**Crystals that contain lead: calculated band gaps**

The following table summarizes the band gaps of 7 crystals that contain lead, as calculated with VASP at the r2SCAN level. All calculations were performed on geometries previously relaxed with LDA. The mean atomic mass was obtained from the formula and not from the calculations.

```
crystal                    band gap (eV)  mean atomic mass (u)
BaPbO3 (cubic perovskite)           0.00                    79
TaPb2BiO6 (I4/m)                    1.60                    90
HfTiPb2O6 (P4/mmm)                  1.99                    74
SnPb2TeSe2 (I4/mmm)                 0.00                   136
ZrHfPb2O6 (P4/mmm)                  2.91                    78
HgPbSeS (P3m1)                      0.69                   130
ZrHfPb2 (Pmma)                      0.00                   171
```

- A higher mean atomic mass is generally accompanied by a smaller band gap, although the trend is not strict.
- A deviation is observed for HgPbSeS compared with BaPbO3. Its mean atomic mass is higher (130 u against 79 u), but its band gap (0.69 eV) is larger than that of BaPbO3 (0.00 eV).
- Although BaPbO3 and ZrHfPb2O6 have nearly equal values of the mean atomic mass, 79 u and 78 u, the band gap is 0.00 eV for BaPbO3 and 2.91 eV for ZrHfPb2O6.